# Calculated maximum gap near the Fermi level and maximum atomic spin moment for point defects in crystals that contain nitrogen

The maximum gap near the Fermi level and maximum atomic spin moment in the following table were computed in VASP with r2SCAN, for 13 point defects in crystals that contain nitrogen.

| crystal | crystal structure | defect | max. gap near the Fermi level (eV) | max. spin moment of an atom (μB) |
|---|---|---|---|---|
| Ga3AsN2 | Cmc2_1 | Ga vacancy (3-fold site), cell of 35 atoms | 0.634 | 0.3 |
| Al3GaIn2N6 | P3m1 | Ge-doped, cell of 36 atoms | 0.648 | 0.3 |
| Sc5Al3N8 | P-6m2 | 12.5% C | 0.669 | 0.4 |
| MnCN2 | R-3m | Ge-doped, cell of 32 atoms | 0.726 | 4.5 |
| Li4HN | I4_1/a | Si-doped, cell of 60 atoms | 0.955 | 0.2 |
| Al2GaInN4 | I-4 | Ga vacancy, cell of 39 atoms | 1.288 | 0.5 |
| CsCSN | Pnma | Al-doped, cell of 32 atoms | 1.584 | 0.6 |
| AlBN2 | R3m | N vacancy (next to 1 B), cell of 27 atoms | 1.959 | 0.2 |
| Si5GeN8 | I-4 | Bi-doped, cell of 56 atoms | 2.077 | 0.1 |
| AlGa2N3 | Imm2 | Hg-doped, cell of 30 atoms | 2.101 | 0.2 |
| Th2BrN2Cl | P2_1/m | Se-doped, cell of 24 atoms | 2.490 | 0.3 |
| Ge3N4 | P31c | B-doped, cell of 28 atoms | 2.552 | 0.3 |
| AlN | wurtzite | far pair of Na dopants, cell of 48 atoms | 2.897 | 0.5 |

The maximum gap near the Fermi level ranges from 0.634 eV for the Ga vacancy in Ga3AsN2 to 2.897 eV for AlN (far pair of Na dopants). The maximum atomic spin moment does not follow the maximum gap near the Fermi level in any obvious pattern here.